### Worked example with point defects in crystals that contain gallium: maximum shift of a host atom, defect formation energy and outward shift of the neighbours

The table below lists the maximum shift of a host atom, defect formation energy and outward shift of the neighbours of 8 point defects in crystals that contain gallium, all calculated with PBEsol in the unnamed code.

| crystal | crystal structure | defect | max. shift of a host atom (Å) | defect formation energy (eV) | mean outward shift of neighbours (Å) |
|---|---|---|---|---|---|
| Ga4In2Sb3P3 | Pmm2 | In-on-Ga antisite (next to 4 P), cell of 24 atoms | 0.13 | 0.185 | 0.12 |
| ScGaCu2O4 | P-3m1 | Sc-on-Cu antisite, cell of 32 atoms | 0.12 | -1.456 | 0.12 |
| AlGa2InSb4 | Pmm2 | Ga-on-Sb antisite (next to 2 Al and 2 Ga), −1.6% biaxial strain in the (001) plane, cell of 32 atoms | 0.19 | 1.362 | -0.17 |
| YGaO3 | R32 | Ga-on-Y antisite, cell of 40 atoms | 0.35 | 3.804 | -0.18 |
| Al2GaIn3N6 | Cm | Al-on-In antisite (site 1 of 2), cell of 36 atoms | 0.23 | -3.161 | -0.20 |
| TbYGa4 | P6/mmm | Ga vacancy, cell of 23 atoms | 0.20 | 1.805 | -0.20 |
| AlGaSbP | Cm | Sb vacancy, −1.5% biaxial strain in the (10-10) plane, cell of 35 atoms | 0.68 | 1.885 | -0.37 |
| AlGa2Sb3 | P3m1 | Sb vacancy (site 2 of 6), cell of 35 atoms | 1.16 | 2.734 | -0.61 |

The largest maximum shift of a host atom belongs to the Sb vacancy in AlGa2Sb3, at 1.16 Å. At the other end sits the Sc-on-Cu antisite in ScGaCu2O4, whose maximum shift of a host atom of 0.12 Å is the smallest in the table. Next, compare maximum shift of a host atom and outward shift of the neighbours. In this table, a larger maximum shift of a host atom usually goes along with a smaller outward shift of the neighbours. Not every pair follows it. Compare the Ga-on-Y antisite in YGaO3 and the Ga vacancy in TbYGa4: the maximum shift of a host atom of the Ga-on-Y antisite in YGaO3 is 0.35 Å, that of the Ga vacancy in TbYGa4 is 0.20 Å, but for the outward shift of the neighbours we find -0.18 Å for the Ga-on-Y antisite in YGaO3 and -0.20 Å for the Ga vacancy in TbYGa4, so the outward shift of the neighbours of the Ga-on-Y antisite in YGaO3 is larger. The 4 crystals that contain aluminium have a mean maximum shift of a host atom of 0.56 Å. For the others, the mean is 0.20 Å.

Keep in mind that the defects are neutral and that their energies are given for exchange of atoms with the pure elements.